Computed change in volume per atom and density of states near the Fermi level for point defects in crystals that contain carbon

We calculate change in volume per atom and density of states near the Fermi level for 10 point defects in crystals that contain carbon with PBE, running GPAW 26.7.0, and list the results below.

| crystal | crystal structure | defect | change in volume (%) | DOS within 0.4 eV of the Fermi level (states/eV per atom) |
|---|---|---|---|---|
| Si2Ge3C | P3m1 | Ga-doped, cell of 24 atoms | 0.6 | 0.127 |
| Si6GeC | P3m1 | Al-doped, cell of 32 atoms | 0.0 | 0.133 |
| Si3GeC6 | Cm | 16.7% Ga | 1.0 | 0.145 |
| Nb4AlC3 | P6_3/mmc | 16.7% Zn | −0.1 | 0.263 |
| ZrTa2C3 | P-3m1 | 16.7% B | 1.4 | 0.275 |
| HfTaNbC3 | P3m1 | Zr-doped, cell of 24 atoms | 1.1 | 0.283 |
| TiTaSi2C4 | P3m1 | 25% P | −0.8 | 0.361 |
| NbSiC2 | P6_3mc | Ga-doped, cell of 32 atoms | 1.3 | 0.370 |
| NbC | rock salt | 25% Sn | 5.3 | 0.438 |
| TiMoCS | P-6m2 | 25% P | −0.6 | 0.501 |

Comparing the density of states near the Fermi level with the change in volume per atom across the table reveals no clear pattern. The 4 crystals that contain niobium have a mean change in volume per atom of 1.9 %. The others average 0.3 %.